Surface energy and mean nearest-neighbour distance of films that contain magnesium

For each of 11 films that contain magnesium, we calculated the surface energy and mean nearest-neighbour distance with rigid-ion Morse, using LAMMPS.

| crystal | crystal structure | film | surface energy (J/m²) | mean nearest-neighbour distance (Å) |
|---|---|---|---|---|
| Mg2ZnO3(11-20) | P-3m1 | 9.0 Å | 1.98 | 2.044 |
| MgO(0001) | P6_3/mmc | 12.7 Å | 0.88 | 2.025 |
| MgZn4O5(100) | C2/m | 17.4 Å | 2.73 | 2.021 |
| MgSnO3(0001) | R-3 | 18.8 Å | 0.98 | 2.012 |
| Mg3Zn2O5(100) | C2/m | 13.0 Å | 2.77 | 2.010 |
| Mg2Sn3O8(100) | C2/m | 14.8 Å | 0.60 | 2.001 |
| Mg5ZnO6(10-10) | P31m | 9.9 Å | 1.28 | 1.957 |
| Mg4NiO5(100) | C2/m | 4.3 Å | 2.98 | 1.913 |
| MgTiO3(001) | C2/m | 17.8 Å | 1.02 | 1.888 |
| Mg2Ge3O8(100) | C2/m | 9.7 Å | 0.94 | 1.861 |
| MgTi2O5(001) | Cmcm | 5.1 Å | 1.44 | 1.817 |

The mean nearest-neighbour distance ranges from 1.817 Å for MgTi2O5(001) to 2.044 Å for Mg2ZnO3(11-20). Knowing the surface energy of a crystal in this set tells us little about its mean nearest-neighbour distance.